### Computed lattice parameter a and net spin moment per atom across crystals of space group F-43m

The table lists the lattice parameter a and net spin moment per atom of 6 crystals of space group F-43m. All values were calculated with LDA in Quantum ESPRESSO 7.5.

\begin{tabular}{lrr}
\hline
crystal & a (Å) & net moment per atom (μB) \\
\hline
CsKRuF6 & 8.39 & 0.222 \\
CdNi4HgO8 & 8.39 & 0.188 \\
CsKCrF6 & 8.32 & 0.222 \\
MgCdNi4O8 & 8.23 & 0.249 \\
ZnCdNi4O8 & 8.22 & 0.251 \\
CrCdFeCo & 5.93 & 1.713 \\
\hline
\end{tabular}

A larger lattice parameter a usually goes with a smaller net spin moment per atom in this table.